# Point defects in crystals that contain tungsten compared by maximum shift of a host atom, defect formation energy, maximum gap near the Fermi level and outward shift of the neighbours

For 7 point defects in crystals that contain tungsten, maximum shift of a host atom, defect formation energy, maximum gap near the Fermi level and outward shift of the neighbours were calculated with PBE+D3(BJ), using GPAW 26.7.0. The results are collected below.

| crystal | crystal structure | defect | max. shift of a host atom (Å) | defect formation energy (eV) | max. gap near the Fermi level (eV) | mean outward shift of neighbours (Å) |
|---|---|---|---|---|---|---|
| WMoSe2S2 | P3m1 | W-on-Mo antisite (next to 6 Se), cell of 36 atoms | 0.005 | 0.36 | 0.733 | 0.00 |
| W2SeS3 | P-3m1 | Se-on-S antisite (site 2 of 3), cell of 36 atoms | 0.044 | 0.59 | 0.688 | 0.04 |
| W3MoS8 | P-6m2 | S vacancy (site 2 of 4), cell of 47 atoms | 0.052 | 3.49 | 0.398 | -0.05 |
| WSeS | P-3m1 | S vacancy, cell of 23 atoms | 0.057 | 3.70 | 0.444 | -0.05 |
| W3MoSe7S | P3m1 | Se vacancy (site 7 of 7), cell of 35 atoms | 0.087 | 3.09 | 0.599 | -0.08 |
| W4TeSe7 | P3m1 | Se vacancy (site 5 of 7), cell of 35 atoms | 0.134 | 3.13 | 0.554 | -0.12 |
| WMoS4 | R3m | S-on-W antisite, cell of 24 atoms | 0.147 | 6.29 | 0.261 | 0.04 |

A higher defect formation energy tends to come with a smaller maximum gap near the Fermi level. The trend does not always hold. The S vacancy in WSeS has a higher defect formation energy than the S vacancy in W3MoS8 (3.70 eV against 3.49 eV), yet its maximum gap near the Fermi level is larger: 0.444 eV compared with 0.398 eV. At 0.733 eV, the maximum gap near the Fermi level of the W-on-Mo antisite in WMoSe2S2 is the largest in the table. At 0.261 eV, that of the S-on-W antisite in WMoS4 is the smallest. All defects are treated as neutral. Their energies refer to exchange of atoms with the pure elements.